Change in volume per atom, density of states near the Fermi level and distance to the site's neighbours across a set of point defects in crystals that contain arsenic

This section looks at 11 point defects in crystals that contain arsenic. For each of them, the change in volume per atom, density of states near the Fermi level and distance to the site's neighbours were calculated with r2SCAN, using the unnamed code.

| crystal | crystal structure | defect | change in volume (%) | DOS within 0.4 eV of the Fermi level (states/eV per atom) | mean distance to neighbours (Å) |
|---|---|---|---|---|---|
| La6Bi3SbAs2 | C2/m | P-doped, cell of 36 atoms | -1.32 | 0.14 | 3.152 |
| In8As5N3 | I-4m2 | Se-doped, cell of 32 atoms | 0.42 | 0.10 | 2.707 |
| ScIrAs | P-62m | 11.1% S | 0.45 | 0.37 | 2.638 |
| Cu6PtAs | Fm-3m | Pd-doped, cell of 32 atoms | -0.15 | 0.32 | 2.615 |
| Ga2SbAs | R3m | Se-doped, cell of 32 atoms | -0.23 | 0.10 | 2.587 |
| SrPdAs | P6_3/mmc | Cd-doped, cell of 24 atoms | 1.37 | 0.42 | 2.572 |
| Cu3AsSe4 | I-42m | Cl-doped, cell of 32 atoms | 0.17 | 0.38 | 2.552 |
| TaNb3AsP3 | Cm | O-doped, cell of 24 atoms | -2.30 | 0.24 | 2.441 |
| ZnSiAs2 | R3m | 7.69% Ga | 0.25 | 0.12 | 2.433 |
| BaZnCuAs2 | I-4m2 | 20% Ni | -0.89 | 0.38 | 2.315 |
| AlGa3AsN3 | P3m1 | 5.56% C | -0.18 | 0.06 | 1.976 |

Looking at the distance to the site's neighbours, the two ends of the range are P-doped La6Bi3SbAs2 with 3.152 Å and AlGa3AsN3 with 5.56% C with 1.976 Å. Comparing the change in volume per atom with the distance to the site's neighbours does not show a clear pattern in this table.